The following table contains density and lattice parameter a for 14 crystals of space group P3m1 that contain arsenic. The values were calculated with SIESTA at the PW91 level. The mean atomic mass is not a result of the calculations but follows directly from the formula.

| crystal | mean atomic mass (u) | density (g/cm³) | a (Å) |
|---|---|---|---|
| Al2InAsN2 | 45 | 4.564 | 3.5575 |
| AlGaAsN | 46 | 4.443 | 3.6385 |
| InBSbAs | 81 | 5.536 | 4.0304 |
| Al6SbAs2P3 | 44 | 3.098 | 4.0393 |
| Ga6SbAs2P3 | 65 | 4.567 | 4.0486 |
| GaAlAs2 | 62 | 4.280 | 4.0646 |
| ScGaAs2 | 66 | 4.153 | 4.1836 |
| Ga2InAs3 | 80 | 5.101 | 4.1852 |
| AlGaInAs3 | 73 | 4.650 | 4.1861 |
| Mg2AsI | 63 | 3.728 | 4.1910 |
| In6SbAs2P3 | 88 | 4.944 | 4.3645 |
| AlInSbAs | 85 | 4.660 | 4.3957 |
| Al2InSb2As | 81 | 4.470 | 4.3970 |
| Mg4As2S | 40 | 2.357 | 4.4617 |

The highest density in the table is found for InBSbAs (5.536 g/cm³), the lowest for Mg4As2S (2.357 g/cm³). Crystals with a higher density tend to have a higher mean atomic mass as well. Against this trend, the mean atomic mass of Al2InAsN2 (45 u) is lower than that of ScGaAs2 (66 u), even though the density of Al2InAsN2 (4.564 g/cm³) is higher than that of ScGaAs2 (4.153 g/cm³). That ScGaAs2 is less dense than Al2InAsN2 in spite of its heavier atoms is due to the space those atoms occupy. The volume per atom is 26.4 Å³, compared with 16.5 Å³ for Al2InAsN2, and since density is the mean atomic mass divided by the volume per atom, this is sufficient to make ScGaAs2 the less dense crystal. The mean atomic mass is 45 u for Al2InAsN2 and 73 u for AlGaInAs3, a clear difference, even though the density is almost the same (4.564 g/cm³ and 4.650 g/cm³).